Using r2SCANh in VASP 6.6.1, the band gaps were calculated for 10 crystals that contain hafnium, and these values make up the table below. For the structures, I used geometries that had been relaxed earlier with r2SCAN. It should be said that the mean atomic mass does not come from the calculations but simply from the formula of each crystal.

```
crystal	structure	band gap (eV)	mean atomic mass (u)
HfO2	fluorite	5.167	70
HfO2	I4_1/amd	5.904	70
HfO2	P2_1/c	5.417	70
CaZrHfPbO6	R3m	4.924	61
Hf3TiO8	P2/m	3.563	59
SrHfFe2O6	R3	3.040	47
HfVF6	Fm-3m	3.524	43
MgHfTiO5	Amm2	4.380	41
Mg2HfTiO6	Fm-3m	2.659	37
HfTiSi2O8	Pmmm	2.858	34
```

Crystals with a larger band gap tend to have a higher mean atomic mass as well, although this is a general tendency and not a strict rule. When MgHfTiO5 and SrHfFe2O6 are compared, the tendency is reversed: MgHfTiO5 has the larger band gap, 4.380 eV against 3.040 eV, yet its mean atomic mass is lower, 41 u against 47 u.

Among the 4 crystals that contain titanium, the band gap averages 3.365 eV, whereas the other crystals average 4.663 eV. Although the band gap of Hf3TiO8 (3.563 eV) is almost equal to that of HfVF6 (3.524 eV), the two crystals differ clearly in mean atomic mass, with 59 u and 43 u.